Crystals that contain copper: calculated band gaps

For 6 crystals that contain copper, the band gaps were calculated with G0W0@PBEsol using VASP 6.6.1, and the results are collected in the table. All structures used here had first been relaxed with HSE06. Unlike the other columns, the mean atomic mass did not come from the calculations. It followed directly from the formula. These calculations did not show whether all of these crystals can be made, and some of them exist only on paper.

```
crystal      structure  band gap (eV)  mean atomic mass (u)
GaCuO2            R-3m          2.145                  41.3
CuSeCN             R3m          2.746                  42.1
Cu4Se3C4SN4        R3m          2.837                  39.2
Cu2SeC2SN2          Pm          2.918                  36.3
Cu4SeC4S3N4        R3m          3.015                  33.3
CuCSN              R3m          3.111                  30.4
```

CuCSN gave the largest band gap of all the crystals listed (3.111 eV), and GaCuO2 gave the smallest band gap (2.145 eV). The mean atomic mass and the band gap mostly ran in opposite directions: crystals with a higher mean atomic mass generally showed a smaller band gap. Against this tendency, CuSeCN had a higher mean atomic mass than GaCuO2 (42.1 u against 41.3 u) but a band gap that was larger (2.746 eV against 2.145 eV).